This table collects 9 crystals that contain iodine together with their volume per atom and minimum direct gap. The values come from calculations with rSCAN, run in GPAW. The mean atomic mass in the table is not a result of the calculations. It follows directly from the chemical formula.

| crystal | mean atomic mass (u) | volume per atom (Å³) | minimum direct gap (eV) |
|---|---|---|---|
| Cs2IF (P4/mbm) | 102.9 | 41.5 | 3.692 |
| CuI (zinc blende) | 95.2 | 27.7 | 1.599 |
| LiI (rock salt) | 66.9 | 27.5 | 5.027 |
| KI (rock salt) | 83.0 | 44.5 | 4.500 |
| RbI (rock salt) | 106.2 | 50.7 | 4.359 |
| LiI (wurtzite) | 66.9 | 33.3 | 4.949 |
| NaI (rock salt) | 74.9 | 33.8 | 4.353 |
| TlI (rock salt) | 165.6 | 43.6 | 2.353 |
| NaAgIBr (R3m) | 84.4 | 28.3 | 2.578 |

There is a tendency here: a higher mean atomic mass usually goes along with a smaller minimum direct gap. Here is one case that does not fit: the mean atomic mass is 106.2 u for RbI and 84.4 u for NaAgIBr, while the minimum direct gap is 4.359 eV for RbI and 2.578 eV for NaAgIBr, so RbI has the larger minimum direct gap of the two. Of all the crystals in the table, LiI (rock salt) has the largest minimum direct gap, 5.027 eV, and CuI has the smallest, 1.599 eV.